All values of formation energy, volume per atom and density in the table refer to 13 crystals that contain vanadium and were computed with SevenNet at the SevenNet-0 level.

```
crystal,structure,formation energy (eV/atom),volume per atom (Å³),density (g/cm³)
KVCuN2,P-4m2,-0.27,15.2,3.96
V2AlC,P6_3/mmc,-0.55,12.1,4.85
VMoSi4,C2/m,-0.50,13.3,5.41
V2GeSn,R3m,0.35,19.4,6.26
V6SiGe,Pm-3,-0.40,13.3,6.33
YVCoCu,Amm2,0.11,17.2,6.34
VGe3,Pm-3n,0.11,16.5,6.77
TiVGe4,F222,-0.33,15.5,6.97
ZrVMn,Imma,-0.15,15.5,7.05
VCo2Sn,Heusler,-0.11,13.7,8.73
TaVCN,P-6m2,-0.69,11.6,9.23
HfV2N3,P-3m1,-1.26,9.6,9.33
TiV2W,Heusler,-0.14,14.8,9.34
```

Of all entries, TiV2W shows the highest density, 9.34 g/cm³, and KVCuN2 the lowest, 3.96 g/cm³. In this set of crystals, knowing the density gives little indication of the volume per atom. The density of a crystal is its mean atomic mass over its volume per atom. Taking the mass in u and the volume in Å³, the density in g/cm³ is this ratio times 1.6605. While the density hardly differs between HfV2N3 (9.33 g/cm³) and TiV2W (9.34 g/cm³), the volume per atom does, being 9.6 Å³ for the former and 14.8 Å³ for the latter.